## Computed density and mean nearest-neighbour distance for crystals that contain lithium

We calculated the density and mean nearest-neighbour distance of 8 crystals that contain lithium with PBE, using GPAW, and collected the results in this table. Unlike the other columns, the mean atomic mass is simply worked out from each formula.

| crystal | structure | mean atomic mass (u) | density (g/cm³) | mean nearest-neighbour distance (Å) |
|---|---|---|---|---|
| Li2PdI6 | I4/mmm | 97.97 | 4.455 | 2.972 |
| KLiTe | P4/nmm | 57.88 | 3.167 | 3.099 |
| Li6AlIn5 | P3m1 | 53.56 | 4.571 | 2.877 |
| Li2CuSb | Heusler | 49.80 | 5.135 | 2.755 |
| Li2ZnGe | F-43m | 37.97 | 4.281 | 2.675 |
| LiAgSi2B2 | P-3m1 | 32.10 | 3.902 | 2.253 |
| Li8HfO6 | R-3 | 22.00 | 3.961 | 1.962 |
| CaLi2Si | Heusler | 20.51 | 1.915 | 2.848 |

The mean nearest-neighbour distance ranges from 1.962 Å for Li8HfO6 up to 3.099 Å for KLiTe. There is a general tendency here: the mean atomic mass is mostly higher where the mean nearest-neighbour distance is larger. CaLi2Si and Li2ZnGe go against the trend. With 2.848 Å against 2.675 Å, CaLi2Si has the larger mean nearest-neighbour distance, yet its mean atomic mass of 20.51 u is lower than the 37.97 u of Li2ZnGe. Compare Li6AlIn5 and CaLi2Si: almost the same mean nearest-neighbour distance, at 2.877 Å and 2.848 Å, but a mean atomic mass of 53.56 u against 20.51 u.